I calculated the maximum zone-centre phonon frequency without LO shift and minimum optical phonon frequency for 14 crystals that contain sulfur with MACE-MPA-0+D3(BJ), using MACE 0.3.16, and list the results below. The mean atomic mass needs no calculation. I derived it from the formula of each crystal.

| crystal | max. phonon at Γ, no LO shift (cm⁻¹) | mean atomic mass (u) | min. optical phonon at Γ (cm⁻¹) |
|---|---|---|---|
| AlGaS3 (C2/m) | 386.6 | 39 | -47 |
| As4Te3S3 (R3m) | 278.7 | 78 | 14 |
| Ga8Te2Se3S3 (P3m1) | 309.9 | 72 | 15 |
| HgSbS3 (P-1) | 377.1 | 84 | 19 |
| WMo3S8 (Pmm2) | 484.5 | 61 | 23 |
| Sn2SeS3 (P3m1) | 340.3 | 69 | 28 |
| TiSnS4 (P-3m1) | 361.2 | 49 | 37 |
| NaTaS3 (R3c) | 476.1 | 60 | 47 |
| HfSeS (P2/m) | 306.6 | 97 | 53 |
| ZrSnS4 (P2/m) | 323.1 | 56 | 61 |
| K8SeS3 (Pm-3m) | 180.1 | 41 | 69 |
| MnReS4 (P-1) | 373.5 | 62 | 89 |
| ZrSeS (P3m1) | 302.0 | 67 | 130 |
| MoS2 (R3m) | 488.3 | 53 | 290 |

MoS2 has the highest minimum optical phonon frequency in the table, at 290 cm⁻¹, and AlGaS3 the lowest, at -47 cm⁻¹. I see no clear relation between minimum optical phonon frequency and mean atomic mass in this table.

The phonon table uses negative numbers for imaginary frequencies. I read any such value as a sign that this form of the structure is not stable.